Crystals that contain tellurium: band gaps

What follows are the calculated band gaps of 18 crystals that contain tellurium. The method was HSE03, and the program was VASP. The atomic positions and cells come from an earlier relaxation with PBE. The mean atomic mass is not a computed result. It follows directly from each formula.

| crystal | band gap (eV) | mean atomic mass (u) |
|---|---|---|
| BeTe (zinc blende) | 2.52 | 68 |
| MgCdTe2 (P3m1) | 1.87 | 98 |
| K5NaTe3 (P-62m) | 1.61 | 67 |
| MnCdTe2 (P3m1) | 1.39 | 106 |
| Zn2TeSe (P3m1) | 1.23 | 84 |
| Be2HgTe2Se (I-4m2) | 1.23 | 92 |
| CdTe (zinc blende) | 1.22 | 120 |
| Cd8TeSe7 (P3m1) | 1.19 | 99 |
| Cd4PTe2Br (Pmm2) | 0.83 | 102 |
| HgPbTe2 (R3m) | 0.61 | 166 |
| InCuTe2 (I-42d) | 0.60 | 108 |
| SnPb2TeS2 (P3m1) | 0.54 | 121 |
| Cd2HgTe2Se (I-4m2) | 0.49 | 127 |
| Cd6TeSe2S3 (P3m1) | 0.48 | 88 |
| GeSnTe2 (R-3m) | 0.40 | 112 |
| TaNbTe8 (P422) | 0.00 | 129 |
| Mg2Hg3Te4Se (R3m) | 0.00 | 124 |
| Hg2TeSe (R3m) | 0.00 | 152 |

By band gap, HgPbTe2 and InCuTe2 are close to twins, at 0.61 eV and 0.60 eV. By mean atomic mass, they are clearly apart, at 166 u and 108 u. As a rule, the mean atomic mass is lower where the band gap is larger. Compare CdTe with Cd6TeSe2S3. The band gap is 1.22 eV for CdTe and 0.48 eV for Cd6TeSe2S3. The mean atomic mass is 120 u for CdTe and 88 u for Cd6TeSe2S3. So CdTe has the larger band gap but the higher mean atomic mass.